# On the mean nearest-neighbour distance and bulk modulus of crystals that contain arsenic

The table lists mean nearest-neighbour distance and bulk modulus for 9 crystals that contain arsenic, calculated with r2SCAN+D3(BJ) in VASP.

| crystal | structure | mean nearest-neighbour distance (Å) | bulk modulus (GPa) |
|---|---|---|---|
| Al3BSb2As2 | Amm2 | 2.37 | 73 |
| AlAs | Pa-3 | 2.40 | 77 |
| AsP | R3m | 2.41 | 56 |
| AlGaIn2As4 | Pmm2 | 2.50 | 68 |
| Al3GaSb2As2 | Amm2 | 2.52 | 66 |
| Al3InSb2As2 | Amm2 | 2.55 | 63 |
| InAs | zinc blende | 2.63 | 60 |
| In3SbAsP | Imm2 | 2.64 | 58 |
| In2SbAs | P-4m2 | 2.70 | 52 |

Broadly, a crystal with a higher bulk modulus has a smaller mean nearest-neighbour distance. An exception: Al3InSb2As2 has the higher bulk modulus (63 GPa against 56 GPa for AsP) but a larger mean nearest-neighbour distance (2.55 Å against 2.41 Å).